## The formation energy and density of crystals that contain cobalt from calculation

Below are the formation energy and density of 14 crystals that contain cobalt, obtained from PBE calculations in the unnamed plane-wave code. The mean atomic mass requires no calculation, since the formula alone fixes it.

```
crystal       structure  mean atomic mass (u)  formation energy (eV/atom)  density (g/cm³)
Nb3CoNi7             Cm                  68.0                      -0.270             8.98
NbCo2Ni            Pmm2                  67.4                      -0.061             8.92
Al3Ga3Co2Pt2         Pm                  79.8                      -0.561             8.75
Fe4Co3Ni          Im-3m                  57.4                      -0.022             8.27
Co2Mo3Si3          Cmcm                  61.2                      -0.384             7.75
Co3PdSi2Ge2          Pm                  60.6                      -0.377             7.55
Co5Ni3Si3Ge5         Pm                  57.4                      -0.341             7.41
TiCo4Mo5Si6        Amm2                  58.2                      -0.476             7.34
Al2Co6C          P4/mmm                  46.6                      -0.228             7.22
Ce2ZrCoO6         Fm-3m                  52.6                      -2.589             6.94
ScGa5Co          P4/mmm                  64.6                      -0.444             6.58
TiCoSi            P-62m                  45.0                      -0.791             5.76
Co3NiSi8          Pm-3m                  38.3                      -0.462             4.93
Sc2ZrCoO6         Fm-3m                  33.6                      -2.172             4.87
```

The density ranges from 4.87 g/cm³ for Sc2ZrCoO6 to 8.98 g/cm³ for Nb3CoNi7. Crystals with a higher density tend to have a higher mean atomic mass as well. Fe4Co3Ni is an exception: its density is higher than that of ScGa5Co (8.27 g/cm³ against 6.58 g/cm³), yet its mean atomic mass is lower (57.4 u against 64.6 u). The volume per atom of ScGa5Co is 16.31 Å³, against 11.52 Å³ for Fe4Co3Ni. This larger volume more than offsets the heavier atoms of ScGa5Co, so ScGa5Co is the less dense of the two, density being mean atomic mass over volume per atom.